## Crystals of three elements: volume per atom, band gap and formation energy

Below are the volume per atom, band gap and formation energy of 7 crystals of three elements. All values were calculated with PBEsol using VASP 6.6.1. Typically, PBEsol underestimates band gaps relative to measurement.

| crystal | structure | volume per atom (Å³) | band gap (eV) | formation energy (eV/atom) |
|---|---|---|---|---|
| BaMnS3 | P6_3/mmc | 20.779 | 0.00 | −1.257 |
| Ag2W3O9 | P-3m1 | 12.375 | 0.00 | −1.728 |
| SnC5N8 | I-4 | 8.732 | 1.03 | 0.458 |
| Zr3SiO8 | Immm | 11.441 | 2.48 | −3.219 |
| Hf3SiO8 | Amm2 | 10.476 | 3.49 | −3.241 |
| TaNbO5 | Cmcm | 18.789 | 1.27 | −2.689 |
| YSc2N3 | C2/c | 12.258 | 0.00 | −1.969 |

The table shows a tendency for a larger band gap to go along with a lower formation energy. SnC5N8 and Ag2W3O9 go against this tendency. The band gap of SnC5N8 is larger (1.03 eV against 0.00 eV), but its formation energy is higher (0.458 eV/atom against −1.728 eV/atom). Averaged over the 4 crystals that contain oxygen, the band gap is 1.81 eV. For the rest it is 0.34 eV.